We calculated the minimum direct gap and ionisation energy of 13 films that contain sulfur with LDA. The calculations used VASP 6.6.1. The table gives the results. The structures come from an earlier relaxation with PBE.

| crystal | crystal structure | film | minimum direct gap (eV) | ionisation energy (eV) |
|---|---|---|---|---|
| ScInS3(010) | Cm | 5.7 Å | 1.2 | 6.1 |
| Al2CS(11-20) | P3m1 | 6.9 Å | 1.6 | 5.1 |
| SnPbTeS(11-20) | R3m | 11.0 Å | 0.7 | 4.7 |
| Ge2TeS(010) | Cm | 4.0 Å | 1.2 | 5.2 |
| ZrSO(100) | P4/nmm | 19.9 Å | 1.0 | 6.1 |
| Si2SO3(0001) | – | 7 Å, S at the surface | 2.6 | 7.3 |
| Cd3SeS2(11-20) | P3m1 | 4.3 Å | 1.9 | 6.2 |
| Ge4SnTe4S(010) | Cm | 4.2 Å | 0.9 | 5.0 |
| SnS(110) | Pnma | 3.8 Å | 1.1 | 5.5 |
| SnPb4S5(100) | I4/mmm | 8.5 Å | 1.1 | 4.8 |
| Li2Nb2SO5(10-11) | – | 9 Å, S at the surface | 2.5 | 7.2 |
| CdBiS2Br(100) | C2/m | 13.2 Å | 0.8 | 5.3 |
| Al2SeS(100) | Pmn2_1 | 7.5 Å | 1.6 | 6.1 |

The largest minimum direct gap in the table belongs to Si2SO3(0001) (2.6 eV). The smallest minimum direct gap belongs to SnPbTeS(11-20) (0.7 eV). A trend links the two properties. When the minimum direct gap is larger, the ionisation energy is usually higher as well. An exception is Al2CS(11-20). Its minimum direct gap of 1.6 eV is larger than the 1.0 eV of ZrSO(100). Its ionisation energy of 5.1 eV is lower than the 6.1 eV of ZrSO(100).